### Results for films that contain oxygen: band gap and ionisation energy

The table below holds the band gap and ionisation energy of 14 films that contain oxygen. All values were calculated with PW91 in VASP. The geometries come from an earlier relaxation with PBEsol.

| crystal | crystal structure | film | band gap (eV) | ionisation energy (eV) |
|---|---|---|---|---|
| AlInCO(11-20) | P3m1 | 8.7 Å | 0.2 | 4.847 |
| TiTaO4(110) | I4_1md | 9.5 Å | 0.2 | 4.696 |
| SrNiO2(001) | Cmcm | 7.4 Å | 0.2 | 3.432 |
| SiSnSeO3(010) | – | 9 Å, Se at the surface | 0.7 | 5.501 |
| ZrSiO4(110) | F-43m | 11.7 Å | 1.0 | 5.582 |
| TiO2(001) | I4_1/amd | 21.5 Å | 1.4 | 6.248 |
| GeSnO4(010) | P2_1/c | 7.0 Å | 1.9 | 8.147 |
| Ca2SnO4(010) | Pbam | 14.5 Å | 2.8 | 5.141 |
| YNbO4(001) | P2/c | 13.1 Å | 3.3 | 7.241 |
| ZrO2(100) | Pca2_1 | 10.5 Å | 3.6 | 7.361 |
| LiAlO2(001) | P4_12_12 | 9.4 Å | 3.8 | 6.371 |
| HfSiO4(110) | I4_1/amd | 4.6 Å | 4.1 | 7.908 |
| YTaO4(010) | P2/c | 16.3 Å | 4.1 | 7.670 |
| SiO2(001) | rutile | 5.4 Å | 4.3 | 8.024 |

Where the band gap is larger, the ionisation energy is mostly higher too. The tendency does not hold for LiAlO2(001) and GeSnO4(010): the band gap of LiAlO2(001) is larger (3.8 eV against 1.9 eV), but its ionisation energy, 6.371 eV, is lower than that of GeSnO4(010), 8.147 eV.